## Change in volume per atom, density of states near the Fermi level and substitution energy of point defects in crystals that contain platinum

We calculate the change in volume per atom, density of states near the Fermi level and substitution energy of 7 point defects in crystals that contain platinum with PBEsol, using the unnamed code, and collect the results in the table below.

```
crystal     crystal structure                      defect  change in volume (%)  DOS within 0.4 eV of the Fermi level (states/eV per atom)  substitution energy (eV)
Pt                        fcc   Y-doped, cell of 36 atoms                  1.25                                                      1.374                      −3.4
CuPt7                   Fm-3m  Pd-doped, cell of 32 atoms                 −0.15                                                      1.168                       0.0
FeNiPt2                P4/mmm  Cu-doped, cell of 32 atoms                 −0.21                                                      0.893                       0.0
FeCo3Ni3Pt              P-4m2  Cu-doped, cell of 32 atoms                  0.24                                                      1.082                       0.1
NbPt2Si3               Pmc2_1  Ta-doped, cell of 24 atoms                 −0.04                                                      0.300                       0.3
AlPt3                  P4/mbm  Ag-doped, cell of 32 atoms                  0.35                                                      0.490                       0.6
AlPt                    P2_13  Ir-doped, cell of 32 atoms                 −0.16                                                      0.289                       0.7
```

- Crystals with a higher density of states near the Fermi level mostly have a lower substitution energy.
- The tendency does not hold for Cu-doped FeCo3Ni3Pt and Cu-doped FeNiPt2. With 1.082 states/eV per atom against 0.893 states/eV per atom, Cu-doped FeCo3Ni3Pt has the higher density of states near the Fermi level, yet its substitution energy (0.1 eV) is higher than that of Cu-doped FeNiPt2 (0.0 eV).
- At the top of the range for density of states near the Fermi level stands Y-doped Pt with 1.374 states/eV per atom. At the bottom stands Ir-doped AlPt with 0.289 states/eV per atom.